The density, mean nearest-neighbour distance and band gap below are computed values. We got them with HSE06 in VASP, for 10 crystals of space group I-42m that contain selenium. Everything is calculated except the mean atomic mass. That one you read off the formula.

```
crystal,density (g/cm³),mean atomic mass (u),mean nearest-neighbour distance (Å),band gap (eV)
Al4SeCN2,3.60,28,1.99,1.3
ZnCu2GeSe4,5.46,73,2.41,0.9
NbCu3Se4,5.60,75,2.43,1.0
GaCd2AgSe4,5.51,90,2.51,1.4
InCd2CuSe4,5.55,90,2.53,1.1
MgAg2SnSe4,5.08,84,2.58,1.1
Mg2InAgSe4,4.48,73,2.59,2.2
InCd2AuSe4,6.25,107,2.62,0.6
InCd2AgSe4,5.53,95,2.63,1.2
NaInCd2Se4,4.72,85,2.64,1.9
```

Put the density next to the band gap. Mostly, when one goes up, the other goes down. The trend isn't perfect. Compare InCd2CuSe4 with ZnCu2GeSe4. Density: 5.55 g/cm³ and 5.46 g/cm³. Band gap: 1.1 eV and 0.9 eV. So InCd2CuSe4 has the higher density, but its band gap is larger. For the band gap, the two ends are Mg2InAgSe4 at 2.2 eV and InCd2AuSe4 at 0.6 eV. A caveat. Not all of these crystals may be makeable. This kind of calculation does not say. Some are known only on paper.